# Table of volume per atom, band gap and lattice parameter c for crystals with the rutile structure

Listed here are 15 crystals with the rutile structure and their volume per atom, band gap and lattice parameter c, each value calculated by VASP 6.6.1 with rev-vdW-DF2.

| crystal | volume per atom (Å³) | band gap (eV) | c (Å) |
|---|---|---|---|
| IrO2 | 10.825 | 0.00 | 3.19 |
| CuO2 | 9.597 | 0.00 | 2.98 |
| CrBr2 | 25.585 | 0.00 | 3.80 |
| WO2 | 11.146 | 0.00 | 2.69 |
| TiH2 | 8.079 | 0.00 | 3.07 |
| SiSe2 | 21.566 | 0.00 | 3.62 |
| FeBr2 | 24.292 | 0.00 | 3.77 |
| TeI2 | 47.172 | 0.51 | 4.09 |
| TeBr2 | 40.572 | 0.64 | 3.87 |
| TeCl2 | 37.934 | 0.74 | 3.74 |
| SnO2 | 12.396 | 0.77 | 3.23 |
| SI2 | 36.952 | 0.81 | 3.77 |
| MgC2 | 12.696 | 2.52 | 4.93 |
| SrBr2 | 38.798 | 4.26 | 4.65 |
| SiO2 | 7.941 | 5.29 | 2.69 |

Lattice parameter c increases steadily down the group (TeCl2 3.74 Å, TeBr2 3.87 Å, TeI2 4.09 Å). A larger volume per atom generally goes with a larger lattice parameter c here, though not in every case. One exception: the volume per atom of TeCl2 is larger than that of MgC2, 37.934 Å³ against 12.696 Å³, yet its lattice parameter c, 3.74 Å, is smaller than 4.93 Å. The same holds for WO2 and TiH2, with 11.146 Å³ and 8.079 Å³ for volume per atom, and 2.69 Å and 3.07 Å for lattice parameter c. So WO2 combines the larger volume per atom with the smaller lattice parameter c. Mean lattice parameter c: 2.96 Å for the 5 crystals that contain oxygen, 3.93 Å for the others.